**Maximum atomic spin moment and volume per atom for a set of crystals that contain iron**

Below are the maximum atomic spin moment and volume per atom of 11 crystals that contain iron. All values come from SCAN calculations run in VASP.

```
crystal	structure	max. spin moment of an atom (μB)	volume per atom (Å³)
CsFeMo2O8	P-3m1	4.16	18.650
MnFeCoNi9	P4mm	3.64	10.735
Fe2Ni6Pd3Pt	Pmm2	3.32	12.183
Fe2Ni9Pt	P4/mmm	3.13	10.985
FeCo	CsCl type	2.99	11.220
FeCo3	Cu3Au type	2.86	10.946
FeCo3	Cmmm	2.84	10.957
FeCo	Cmmm	2.78	11.197
ZnFeCoSi	F-43m	2.75	11.707
FeCoB	Fmmm	2.40	8.737
KFe2As2	I4/mmm	1.82	19.248
```

For volume per atom, the range runs from 8.737 Å³ for FeCoB up to 19.248 Å³ for KFe2As2. No clear connection between volume per atom and maximum atomic spin moment appears in these results. Taking the 7 crystals that contain cobalt separately, their mean volume per atom is 10.786 Å³, and that of the others 15.267 Å³.